**Volume per atom, electron mean free path at 300 K and basal-plane phonon-limited resistivity at 300 K of crystals that contain indium from calculation**

We calculated the volume per atom, electron mean free path at 300 K and basal-plane phonon-limited resistivity at 300 K of 11 crystals that contain indium with r2SCAN in the unnamed plane-wave code. The results are collected in the table. Only the chemical formula is needed for the mean atomic mass, so it is not a result of the calculations.

```
crystal             volume per atom (Å³)  mean atomic mass (u)  electron mean free path at 300 K (nm)  basal-plane phonon-limited resistivity at 300 K (μΩ cm)
InCu5 (R32)                         13.0                 72.09                                     21                                                      4.7
Ti4AlInC2 (P-6m2)                   14.4                 44.66                                     17                                                      8.6
Ti4InSnC2 (P-6m2)                   14.9                 56.13                                     10                                                     13.5
InCuPd2 (P4/mmm)                    15.2                 97.80                                     24                                                      9.8
InAu5 (R32)                         18.1                183.28                                     11                                                      9.8
InAg6Sn (P-6m2)                     18.6                110.09                                     13                                                      9.5
Ta3In (P4/mmm)                      18.7                164.42                                      6                                                     23.2
In3Rh2 (P-3m1)                      19.2                110.06                                      8                                                     13.8
In2Ni2SnSb (P-4m2)                  19.9                 97.92                                     10                                                     14.2
In3Pt2 (P-3m1)                      20.1                146.92                                     21                                                      7.8
InCuSn (R-3m)                       21.4                 99.03                                     14                                                      8.6
```

The highest basal-plane phonon-limited resistivity at 300 K belongs to Ta3In (23.2 μΩ cm). The lowest belongs to InCu5 (4.7 μΩ cm). In general, the basal-plane phonon-limited resistivity at 300 K is lower where the electron mean free path at 300 K is longer. InCuPd2 does not follow this tendency: its electron mean free path at 300 K is longer than that of Ti4AlInC2 (24 nm compared with 17 nm), yet its basal-plane phonon-limited resistivity at 300 K is higher (9.8 μΩ cm compared with 8.6 μΩ cm). Of the crystals in the table, 3 contain copper. Their mean basal-plane phonon-limited resistivity at 300 K is 7.7 μΩ cm, while the others average 12.6 μΩ cm.